### Crystals that contain gallium: calculated minimum optical phonon frequency and bulk modulus

We calculated the minimum optical phonon frequency and bulk modulus of 14 crystals that contain gallium with PBEsol in the unnamed plane-wave code. The table gives the values.

| crystal | structure | min. optical phonon at Γ (cm⁻¹) | bulk modulus (GPa) |
|---|---|---|---|
| Mg2GaAgSe4 | I-42m | 42.4 | 52.91 |
| Ga3Sb2P | Imm2 | 51.5 | 59.93 |
| Al2GaIn2As5 | R3m | 34.5 | 63.76 |
| AlGa2In3P6 | P3m1 | 36.9 | 74.10 |
| AlGaSbN | Pmm2 | 100.4 | 75.93 |
| Mg3GaN | Pm-3m | 156.8 | 76.97 |
| Ga5InP6 | Cm | 70.8 | 81.21 |
| Ga4Ru3 | C2/m | 67.0 | 137.18 |
| GaInN2 | Cm | 87.5 | 157.12 |
| MgGaInO4 | R3m | 98.8 | 159.25 |
| Al4GaCo5 | P4/mmm | 101.4 | 195.73 |
| GaAgPtRu | F-43m | 128.5 | 207.64 |
| Sc4GaN5 | I4/m | 102.0 | 211.53 |
| GaMo2C | R3m | 117.8 | 213.72 |

The minimum optical phonon frequency ranged from 34.5 cm⁻¹ for Al2GaIn2As5 to 156.8 cm⁻¹ for Mg3GaN, so these two crystals had the lowest and the highest minimum optical phonon frequency in the set. A higher bulk modulus tended to go with a higher minimum optical phonon frequency in this set. The tendency did not hold for MgGaInO4 and Mg3GaN. Although the bulk modulus of MgGaInO4 was higher (159.25 GPa, compared with 76.97 GPa), its minimum optical phonon frequency came out lower (98.8 cm⁻¹, compared with 156.8 cm⁻¹).